# Films with (010) faces: mean nearest-neighbour distance, surface energy and ionisation energy

Here 15 films with (010) faces appear with their mean nearest-neighbour distance, surface energy and ionisation energy, each computed with PBE using VASP.

| crystal | crystal structure | film | mean nearest-neighbour distance (Å) | surface energy (J/m²) | ionisation energy (eV) |
|---|---|---|---|---|---|
| BiSb3Te4S2(010) | Cm | 6.3 Å | 2.705 | 0.28 | 4.73 |
| Sb4Te3S3(010) | C2/m | 6.1 Å | 2.608 | 0.31 | 4.70 |
| Mg2TeS(010) | Cm | 8.7 Å | 2.506 | 0.31 | 5.67 |
| Na4VSbAs4(010) | I222 | 7.0 Å | 2.635 | 0.36 | 3.75 |
| GaIn2Sb3(010) | Imm2 | 20.7 Å | 2.760 | 0.38 | 4.42 |
| Ca4TeCI2(010) | C2/m | 4.2 Å | 2.618 | 0.39 | 3.30 |
| AlIn2As3(010) | Cc | 12.8 Å | 2.536 | 0.56 | 5.02 |
| Al2AsP(010) | Cm | 17.9 Å | 2.394 | 0.80 | 5.49 |
| SiGeO4(010) | Cmmm | 9.3 Å | 1.814 | 0.99 | 7.53 |
| Ba2LaNbO6(010) | C2/m | 9.2 Å | 2.175 | 1.03 | 5.02 |
| Au2O3(010) | Fdd2 | 13.0 Å | 1.992 | 1.08 | 6.55 |
| LuSc2N3(010) | Immm | 9.2 Å | 2.228 | 1.14 | 3.35 |
| In2O3(010) | Pbcn | 8.4 Å | 2.130 | 1.23 | 6.31 |
| Nb2AsP(010) | Imm2 | 3.4 Å | 2.450 | 1.79 | 4.86 |
| MgSiN2(010) | Pna2_1 | 16.2 Å | 1.814 | 1.93 | 5.48 |

Crystals with a larger mean nearest-neighbour distance mostly have a lower surface energy. Nb2AsP(010) breaks the pattern relative to SiGeO4(010). Its mean nearest-neighbour distance is larger (2.450 Å against 1.814 Å), and still its surface energy is higher (1.79 J/m² against 0.99 J/m²).